Each of the 14 point defects in crystals that contain gallium in this table has its distance to the site's neighbours, maximum gap near the Fermi level and change in volume per atom given, calculated with r2SCAN in VASP 6.6.1.

| crystal | crystal structure | defect | mean distance to neighbours (Å) | max. gap near the Fermi level (eV) | change in volume (%) |
|---|---|---|---|---|---|
| YGa2N3 | P3m1 | Al-doped, cell of 24 atoms | 1.95 | 1.8 | -0.755 |
| Ga3AlN4 | P-43m | Pb-doped, cell of 32 atoms | 2.25 | 1.4 | 4.215 |
| Al2GaInSe6 | Cm | 25% Ge | 2.50 | 0.7 | 1.007 |
| Al2Ga3As5 | R3m | Zn-doped, cell of 30 atoms | 2.44 | 1.1 | -0.222 |
| Al2GaAsP2 | Imm2 | Si-doped, cell of 30 atoms | 2.33 | 1.7 | -1.022 |
| Al3GaAs2P2 | Pm | Pb-doped, cell of 32 atoms | 2.71 | 0.7 | 2.676 |
| AlGaInAs3 | Pm | Zn-doped, cell of 24 atoms | 2.47 | 0.9 | -0.318 |
| Al2GaAs3 | P3m1 | 25% Si | 2.40 | 1.1 | -0.291 |
| Ga2InP3 | P3m1 | Cd-doped, cell of 24 atoms | 2.53 | 1.3 | 1.696 |
| GaCuSe2 | I-42d | 25% Mg | 2.57 | 0.4 | 5.740 |
| Al4GaAs5 | Cm | 25% Cd | 2.63 | 1.4 | 3.951 |
| KGaF4 | I-4m2 | Zn-doped, cell of 30 atoms | 1.83 | 5.2 | 0.826 |
| Ga3As2P | Cm | 16.7% Cd | 2.57 | 0.8 | 3.439 |
| Sc5GaN6 | C2/m | Pb-doped, cell of 36 atoms | 2.33 | 1.1 | 1.556 |

- The distance to the site's neighbours ranges from 1.83 Å for Zn-doped KGaF4 up to 2.71 Å for Pb-doped Al3GaAs2P2.
- Crystals with a larger maximum gap near the Fermi level mostly have a smaller distance to the site's neighbours.
- Zn-doped AlGaInAs3 and Al4GaAs5 with 25% Cd are one counterexample. The maximum gap near the Fermi level of Al4GaAs5 with 25% Cd (1.4 eV) is larger than that of Zn-doped AlGaInAs3 (0.9 eV), but the distance to the site's neighbours of Al4GaAs5 with 25% Cd (2.63 Å) is larger than that of Zn-doped AlGaInAs3 (2.47 Å).